A comparison of volume per atom, formation energy and density among crystals of space group Cm that contain platinum

Here we give the volume per atom, formation energy and density for 8 crystals of space group Cm that contain platinum. These are calculated values, obtained with PBE in the unnamed plane-wave code.

| crystal | volume per atom (Å³) | formation energy (eV/atom) | density (g/cm³) |
|---|---|---|---|
| LuZrAu3Pt | 19.3 | −0.858 | 15.096 |
| LuZrAu2Pt2 | 18.9 | −0.922 | 15.341 |
| LuZrAuPt3 | 18.7 | −0.941 | 15.550 |
| Pd5Pt3Si8 | 15.2 | −0.597 | 9.176 |
| Al3Cu4AgPt2 | 15.1 | −0.340 | 9.187 |
| Pt3Ir5Si8 | 14.8 | −0.729 | 12.408 |
| Ni5Pt3Si8 | 13.5 | −0.563 | 8.510 |
| Co5Pt3Si8 | 13.1 | −0.605 | 8.747 |

The largest volume per atom in the table, 19.3 Å³, is found for LuZrAu3Pt. At the other end, Co5Pt3Si8 has the smallest volume per atom, 13.1 Å³. There is a general trend for the volume per atom and the density to rise together, although it does not hold for every crystal. LuZrAu3Pt goes against the trend when set beside LuZrAuPt3. Its volume per atom is larger, 19.3 Å³ against 18.7 Å³, while its density is lower, 15.096 g/cm³ against 15.550 g/cm³. Dividing the mean atomic mass of a crystal by its volume per atom gives its density. Taking the mass in u and the volume in Å³, the factor 1.6605 turns this into g/cm³. If we split the table into crystals that contain zirconium and those that do not, the 3 in the first group have a mean volume per atom of 19.0 Å³ and the rest a mean of 14.3 Å³.